Listed below are 8 crystals of space group Imm2 together with their density, formation energy and mean nearest-neighbour distance, as calculated in SevenNet at the SevenNet-0+D3(BJ) level. The mean atomic mass is simply read off from the formula of each crystal, not obtained from the calculations.

```
crystal    mean atomic mass (u)  density (g/cm³)  formation energy (eV/atom)  mean nearest-neighbour distance (Å)
ZrSiO4                     30.6            2.104                     -2.9406                               1.7150
ZnCd2S3                    64.4            4.608                     -0.7343                               2.4046
Al2GaSb3                   81.5            4.652                     -0.0965                               2.6603
Zr2SiGeO8                  34.3            5.230                     -2.6951                               1.8703
ZnCd2Se3                   87.9            5.490                     -0.6012                               2.5224
Ga5Sb4As                   91.1            5.509                     -0.1219                               2.5765
Zn2HgSeS2                  79.1            5.846                     -0.5902                               2.3935
TaNbP2                     84.0            8.953                     -1.0013                               2.5032
```

Of the crystals listed, Al2GaSb3 has the largest mean nearest-neighbour distance (2.6603 Å) and ZrSiO4 the smallest (1.7150 Å). As a general trend, a crystal with a larger mean nearest-neighbour distance tends to have a higher formation energy too. One case running against this is TaNbP2, whose mean nearest-neighbour distance (2.5032 Å) exceeds that of Zn2HgSeS2 (2.3935 Å) while its formation energy (-1.0013 eV/atom) is lower than that of Zn2HgSeS2 (-0.5902 eV/atom).